Below you will find 6 crystals of space group P6/mmm that contain oxygen, together with their band gaps. These numbers were calculated using GPAW 26.7.0 and PBEsol. The mean atomic mass is included for comparison. It follows from the formula rather than from the calculations.

\begin{tabular}{lrr}
\hline
crystal & mean atomic mass (u) & band gap (eV) \\
\hline
SrW6O18 & 59.15 & 0.0 \\
WO3 & 57.96 & 0.6 \\
CaW6O18 & 57.24 & 0.0 \\
KAs4IO6 & 46.81 & 2.4 \\
KAs4BrO6 & 42.89 & 3.0 \\
KAs4ClO6 & 39.19 & 3.3 \\
\hline
\end{tabular}

The series KAs4ClO6 3.3 eV, KAs4BrO6 3.0 eV, KAs4IO6 2.4 eV changes just one element, going down a group of the periodic table. At each step, the band gap decreases. As a rule, crystals with a higher mean atomic mass have a smaller band gap, though there are exceptions. Compare WO3 with CaW6O18. Although WO3 has the higher mean atomic mass of the two (57.96 u and 57.24 u), its band gap of 0.6 eV is larger than the 0.0 eV of CaW6O18. The mean band gap is 2.9 eV for the 3 crystals that contain potassium, and 0.2 eV for those that do not.